The table below lists the minimum direct gaps of 12 crystals that contain carbon, as calculated with MGGAC in VASP. The crystal structures used here had previously been relaxed with HSE06+D3. It should be kept in mind that the mean atomic mass follows from the formula alone and is not a computed result.

| crystal | minimum direct gap (eV) | mean atomic mass (u) |
|---|---|---|
| Te2C (Pbcn) | 1.36 | 89 |
| Te2C (Pnma) | 1.57 | 89 |
| AuCN (P6mm) | 2.26 | 74 |
| Se2C (Pbcn) | 2.89 | 57 |
| Se2C (Pnma) | 3.15 | 57 |
| AgCN (P6mm) | 3.20 | 45 |
| CS2 (Pbcn) | 3.78 | 25 |
| CS2 (Pnma) | 3.99 | 25 |
| H3SeC4 (P2_1/c) | 2.89 | 16 |
| CO2 (Pbcn) | 7.89 | 15 |
| CO2 (Pnma) | 7.97 | 15 |
| SiH9C3Cl (P2_1/m) | 7.08 | 8 |

- The mean atomic mass and the minimum direct gap tend to move in opposite directions: where the mean atomic mass is higher, the minimum direct gap is mostly smaller.
- The tendency does not hold in every case. Compare AgCN and H3SeC4: the former has the higher mean atomic mass (45 u against 16 u), but its minimum direct gap is larger (3.20 eV against 2.89 eV).
- The minimum direct gap is largest for CO2 (Pnma), which reaches 7.97 eV, and smallest for Te2C (Pbcn), which has 1.36 eV.